Using rSCAN in GPAW, I worked out the mean nearest-neighbour distance, formation energy and band gap for 8 crystals that contain potassium, and these calculated values make up the table below.

```
crystal	mean nearest-neighbour distance (Å)	formation energy (eV/atom)	band gap (eV)
KLaHfTiO6 (F-43m)	2.1356	-3.372	2.86
RbK3F4 (Pm-3m)	2.6934	-2.881	6.52
Rb3KF4 (Pm-3m)	2.7715	-2.849	6.37
KBr (CsCl type)	3.4261	-2.000	4.75
KLi7O4 (P-43m)	2.0779	-1.636	4.55
KLiSe (P4/nmm)	2.8726	-1.389	3.17
K2Te (antifluorite)	3.5402	-1.190	2.50
RbKTe (half-Heusler)	3.6250	-1.168	2.34
```

There is a general tendency for the formation energy to be higher where the mean nearest-neighbour distance is larger. RbK3F4 goes against this. Its mean nearest-neighbour distance is larger than that of KLi7O4 (2.6934 Å against 2.0779 Å), yet its formation energy is lower (-2.881 eV/atom against -1.636 eV/atom). The formation energy ranges from -3.372 eV/atom for KLaHfTiO6 up to -1.168 eV/atom for RbKTe.